### Films that contain gallium: electron affinity, minimum direct gap and mean nearest-neighbour distance

Below are 11 films that contain gallium with their electron affinity, minimum direct gap and mean nearest-neighbour distance. All values come from LDA calculations run in GPAW.

```
crystal,crystal structure,film,electron affinity (eV),minimum direct gap (eV),mean nearest-neighbour distance (Å)
GaTlSe2(100),I4/mcm,11.7 Å,5.206,0.467,2.6057
GaInSbAs(11-20),R3m,8.5 Å,4.184,0.831,2.5409
Ga3Sb2As(100),I-4m2,4.2 Å,4.252,0.765,2.4907
GaCuSe2(110),I-42d,3.9 Å,3.925,1.846,2.3244
Ga2AsP(11-20),R3m,7.8 Å,4.347,1.570,2.3567
GaAlP2(100),Pmn2_1,7.7 Å,4.104,1.809,2.3155
GaInSb2(11-20),P3m1,6.6 Å,4.674,0.905,2.6534
AlGaInAs3(11-20),P3m1,8.1 Å,4.269,1.271,2.4520
Ga2InAs3(100),Imm2,4.1 Å,3.882,1.630,2.4205
GaCu2BSe4(100),I-4,10.7 Å,5.266,0.411,2.1457
AlGa4As5(010),Cm,8.0 Å,4.312,1.151,2.4222
```

The electron affinity mostly runs against the minimum direct gap. A crystal whose minimum direct gap is larger usually has a smaller electron affinity. Compare Ga2AsP(11-20) and GaInSbAs(11-20): the minimum direct gap of Ga2AsP(11-20) is larger (1.570 eV against 0.831 eV), while its electron affinity of 4.347 eV is larger than the 4.184 eV of GaInSbAs(11-20). Likewise, GaInSb2(11-20) has a larger minimum direct gap than Ga3Sb2As(100) (0.905 eV against 0.765 eV) but an electron affinity that is larger (4.674 eV against 4.252 eV). Of all entries, GaCuSe2(110) reaches the largest minimum direct gap with 1.846 eV, while GaCu2BSe4(100) stays at 0.411 eV, the smallest value listed.